**Volume per atom, bulk modulus, formation energy and shear modulus of crystals that contain arsenic: calculated values**

The following table gives calculated values of the volume per atom, bulk modulus, formation energy and shear modulus for 11 crystals that contain arsenic. All calculations were carried out with PET-OMat-S in UPET.

```
crystal	volume per atom (Å³)	bulk modulus (GPa)	formation energy (eV/atom)	shear modulus (GPa)
Ta2AsP (Pc)	16.75	190.5	-0.7032	105.5
Cr3RuAs4 (P2/m)	16.23	108.0	-0.1414	48.7
BeAl2SiAs4 (I-42m)	21.47	70.2	-0.3244	47.0
AlIn2AsP2 (I-4m2)	25.31	62.0	-0.3355	32.9
AlGa4InAs5P (Cm)	24.18	60.0	-0.3441	36.5
Al4Sb2AsP (Fmm2)	25.86	59.6	-0.3199	34.6
Al2CuAsTe2 (I-4m2)	26.41	56.3	-0.3789	28.0
Al3GaSb3As (R3m)	28.44	51.2	-0.2025	29.9
Al3Ga3Sb4As2 (Cm)	27.82	50.5	-0.2159	30.4
In4SbAsP2 (Pm)	29.68	47.1	-0.1636	25.3
Ca6As3BrCl2 (P31m)	31.08	32.4	-1.6577	8.4
```

The shear modulus and the volume per atom largely ran against each other: a higher shear modulus usually came with a smaller volume per atom. One exception was Ta2AsP: its shear modulus was higher than that of Cr3RuAs4 (105.5 GPa against 48.7 GPa), yet its volume per atom, 16.75 Å³, was larger than the 16.23 Å³ of Cr3RuAs4. The values of the shear modulus spanned the range between Ca6As3BrCl2, with 8.4 GPa, and Ta2AsP, with 105.5 GPa.